# Crystals that contain zinc, formation energy, volume per atom and density of states near the Fermi level

Calculated formation energy, volume per atom and density of states near the Fermi level for 10 crystals that contain zinc (HSE06, the unnamed code).

| crystal | formation energy (eV/atom) | volume per atom (Å³) | DOS within 0.2 eV of the Fermi level (states/eV per atom) |
|---|---|---|---|
| Y3Zn2Ag (P4/mmm) | -0.384 | 23.430 | 0.67 |
| Y3ZnN (Pm-3m) | -0.899 | 21.752 | 0.65 |
| Y3Zn2Au (P4/mmm) | -0.571 | 23.065 | 0.60 |
| Ti3Zn2W (P4/mmm) | -0.129 | 15.760 | 0.56 |
| MgScZn2 (Heusler) | -0.307 | 17.904 | 0.30 |
| Zn2AlCu5 (I4/mmm) | -0.147 | 12.750 | 0.22 |
| HfZn3Ga3 (R-3m) | -0.209 | 18.224 | 0.22 |
| Zn2InN (R-3m) | 0.215 | 15.446 | 0.22 |
| BaZnSi (P6_3/mmc) | -0.418 | 27.165 | 0.13 |
| LaZnAuBi2 (P3m1) | -0.552 | 29.921 | 0.02 |

Of all entries, LaZnAuBi2 shows the largest volume per atom (29.921 Å³) and Zn2AlCu5 the smallest (12.750 Å³). On the whole, crystals with a higher formation energy have a smaller volume per atom, though not without exception. The trend fails for BaZnSi and Y3ZnN. Although the formation energy of BaZnSi is higher (-0.418 eV/atom, against -0.899 eV/atom), its volume per atom is larger, at 27.165 Å³ against 21.752 Å³.